I ran HSE06@PBE calculations in GPAW for 8 crystals of four elements. The table gives their band gaps. The structures were not relaxed with the method used here. That step was done with PBEsol. Mean atomic mass needs no calculation here. The formula alone gives it.

| crystal | structure | band gap (eV) | mean atomic mass (u) |
|---|---|---|---|
| ZrHfGe2O8 | P422 | 5.801 | 45.2 |
| Ca2ZrHfO6 | Fm-3m | 5.408 | 44.6 |
| NaTa2AgO6 | Amm2 | 3.988 | 58.9 |
| Mg4ZnCdO6 | P-3m1 | 3.944 | 30.9 |
| In2CdGeO6 | R3 | 2.583 | 51.1 |
| ZrPbSeO2 | P4/mmm | 1.426 | 81.9 |
| Al4Ga4SbAs7 | Pm | 1.165 | 64.6 |
| RbLiBi2O6 | R3 | 0.566 | 60.6 |

- ZrHfGe2O8 comes out with the largest band gap, 5.801 eV. At the other end is RbLiBi2O6, with 0.566 eV.
- Crystals with a higher mean atomic mass mostly have a smaller band gap. It is a tendency, not a strict rule.
- Compare ZrHfGe2O8 with Mg4ZnCdO6. ZrHfGe2O8 has the higher mean atomic mass of the two, 45.2 u against 30.9 u. Its band gap is still larger, 5.801 eV against 3.944 eV.
- Split the table by whether the crystals contain zirconium. The 3 that do average 4.212 eV in band gap, the others 2.449 eV.